### On the mean nearest-neighbour distance and effective hole mass of crystals that contain nitrogen

For 12 crystals that contain nitrogen, mean nearest-neighbour distance and effective hole mass were calculated with PBE in CP2K and are tabulated below.

```
crystal           mean nearest-neighbour distance (Å)  hole mass (mₑ)
Al2InN3 (P6_3mc)                                 1.94            0.72
MgCN2 (R-3m)                                     1.49            1.30
GaAlN2 (P3m1)                                    1.92            0.63
Al2GaN3 (P6_3mc)                                 1.92            0.77
Sc3AlInN5 (Cm)                                   2.15            0.50
YSc2AlN4 (P2/m)                                  2.23            0.33
InAlN2 (P4/mmm)                                  2.23            0.41
Sc3In2N5 (C2/m)                                  2.25            0.49
Al2InN3 (Cmc2_1)                                 1.95            0.62
Sc2InN3 (P3m1)                                   2.12            0.66
Ca12AsP3N4 (Pm)                                  2.52            0.39
Y2ScAl2N5 (R3m)                                  2.03            2.49
```

Broadly, a crystal with a larger mean nearest-neighbour distance has a smaller effective hole mass. An exception: Y2ScAl2N5 has the larger mean nearest-neighbour distance (2.03 Å against 1.92 Å for GaAlN2) but a larger effective hole mass (2.49 mₑ against 0.63 mₑ). The effective hole mass spans from 0.33 mₑ for YSc2AlN4 to 2.49 mₑ for Y2ScAl2N5.